For 13 crystals that contain selenium, we calculated the volume per atom and density with PET-MAD-S 1.6+D3(BJ), using UPET 0.3.1. The results are collected in the table. The column with the mean atomic mass was not calculated in the simulations but taken from the formula of each crystal.

| crystal | structure | volume per atom (Å³) | mean atomic mass (u) | density (g/cm³) |
|---|---|---|---|---|
| Sb2TeSe2 | R3m | 28.89 | 105.8 | 6.08 |
| GaIn3TeSe3 | Pm | 29.39 | 97.3 | 5.50 |
| Hg3AsSe4I | P6_3mc | 28.98 | 124.4 | 7.13 |
| Rb4B4Se5S7 | P1 | 23.91 | 50.2 | 3.49 |
| Ga6In6TeSe9S2 | P31m | 26.97 | 83.7 | 5.16 |
| W2Se3S | P2/m | 20.08 | 106.1 | 8.77 |
| AlGaSe3 | R3c | 20.68 | 66.7 | 5.36 |
| SrSe | rock salt | 30.26 | 83.3 | 4.57 |
| Al4Te2SeS | P3m1 | 26.97 | 59.3 | 3.65 |
| WSeS | Imm2 | 19.37 | 98.3 | 8.42 |
| Sb4Te2SeS3 | Pm | 27.89 | 91.7 | 5.46 |
| Bi2Se3 | R-3m | 28.79 | 131.0 | 7.56 |
| In4TeSe2S | Cm | 30.08 | 97.1 | 5.36 |

- With 30.26 Å³, the volume per atom of SrSe is the largest in this table. The volume per atom of WSeS, 19.37 Å³, is the smallest.
- No clear connection between the density and the volume per atom can be seen in this table.
- The density follows from two numbers: the mean atomic mass in u and the volume per atom in Å³. Their ratio, times 1.6605, is the density in g/cm³.
- AlGaSe3 and Sb4Te2SeS3 have nearly the same density (5.36 g/cm³ and 5.46 g/cm³), but their volume per atom differs clearly: 20.68 Å³ against 27.89 Å³.